For 6 films with (100) faces, the electron affinity and ionisation energy were calculated with PBEsol+D3(BJ), using SIESTA, and are given in the following table. Structural relaxation preceded the calculations and was carried out with r2SCAN.

```
crystal          crystal structure   film  electron affinity (eV)  ionisation energy (eV)
MgGa2SiN4(100)               I-42m  9.1 Å                    5.64                     5.8
Ga2InSb3(100)                I-4m2  6.6 Å                    4.41                     4.5
AlIn2Sb3(100)                I-4m2  9.1 Å                    3.76                     4.6
Al2CuAsSe2(100)              I-4m2  3.9 Å                    3.73                     4.7
Al2InSb3(100)                 Imm2  4.4 Å                    3.50                     4.9
In5Sb2P3(100)                 Imm2  4.3 Å                    3.49                     5.1
```

With respect to the electron affinity, the extremes are MgGa2SiN4(100) at 5.64 eV and In5Sb2P3(100) at 3.49 eV. The electron affinity gives no reliable indication of the ionisation energy in this set.